Listed below are the maximum atomic spin moment, maximum gap near the Fermi level and defect formation energy of 8 point defects in crystals that contain zirconium, as calculated using PBE and the Quantum ESPRESSO code.

| crystal | crystal structure | defect | max. spin moment of an atom (μB) | max. gap near the Fermi level (eV) | defect formation energy (eV) |
|---|---|---|---|---|---|
| Zr3HfO8 | I-42m | F interstitial, cell of 25 atoms | 0.5 | 2.5 | 0.667 |
| Ba2ZrO4 | I4/mmm | Ba vacancy, cell of 34 atoms | 0.2 | 3.3 | 7.433 |
| Zr2HfTiO8 | I-4 | Cu interstitial, cell of 25 atoms | 0.3 | 2.1 | 4.441 |
| ZrHf3O8 | P-4m2 | Hf vacancy (site 1 of 2), cell of 47 atoms | 0.6 | 3.6 | 16.105 |
| BaZrO3 | I4/mcm | Ba vacancy, cell of 29 atoms | 0.1 | 3.2 | 8.341 |
| ZrO2 | fluorite | Li interstitial, cell of 25 atoms | 0.1 | 3.0 | 1.848 |
| ZrSiO4 | F-43m | Si vacancy, cell of 23 atoms | 0.3 | 2.9 | 14.916 |
| Zr2SiGeO8 | I-4 | Zr vacancy (site 1 of 2), cell of 23 atoms | 0.5 | 3.4 | 16.482 |

Among the crystals considered, the Hf vacancy in ZrHf3O8 has the largest maximum gap near the Fermi level (3.6 eV) and the Cu interstitial in Zr2HfTiO8 the smallest (2.1 eV). In general, a higher defect formation energy is accompanied by a larger maximum gap near the Fermi level.

An exception is the Si vacancy in ZrSiO4: its defect formation energy (14.916 eV) is higher than that of the Ba vacancy in Ba2ZrO4 (7.433 eV), yet its maximum gap near the Fermi level (2.9 eV) is smaller than that of the Ba vacancy in Ba2ZrO4 (3.3 eV). For the 3 crystals that contain hafnium, the mean maximum gap near the Fermi level amounts to 2.7 eV. The remaining crystals average 3.2 eV.

The energies of the neutral defects studied here correspond to the exchange of atoms with the pure elements.